For 12 single layers, ionisation energy, electron affinity and minimum direct gap were calculated with HSEsol in VASP, and the table gives the results. Before these calculations, all structures had been relaxed with PBE.

| crystal | ionisation energy (eV) | electron affinity (eV) | minimum direct gap (eV) |
|---|---|---|---|
| SnPbF8 | 12.097 | 7.60 | 4.49 |
| GeSnSe2S2 | 6.462 | 5.60 | 1.01 |
| Sc2Se2S | 6.973 | 4.84 | 2.91 |
| HfTeSe | 5.081 | 4.70 | 1.29 |
| Sb2Te2S | 5.375 | 4.34 | 1.30 |
| Sc2GeTe4 | 5.775 | 4.27 | 1.76 |
| BSb | 4.826 | 4.21 | 0.62 |
| BP | 5.449 | 4.09 | 1.36 |
| BAs | 5.268 | 4.08 | 1.18 |
| WS2 | 6.176 | 3.80 | 2.38 |
| WMoTe2Se2 | 5.342 | 3.66 | 1.68 |
| SnO | 6.080 | 2.19 | 4.01 |

At the ends of the minimum direct gap range stand BSb, with 0.62 eV, and SnPbF8, with 4.49 eV. Ionisation energy and minimum direct gap tend to rise together in this table. An exception is GeSnSe2S2. Its ionisation energy, 6.462 eV, is higher than that of WMoTe2Se2, 5.342 eV, but its minimum direct gap, 1.01 eV, is smaller than the 1.68 eV of WMoTe2Se2. For the 3 crystals that contain tin, the minimum direct gap averages 3.17 eV. The remaining crystals average 1.61 eV.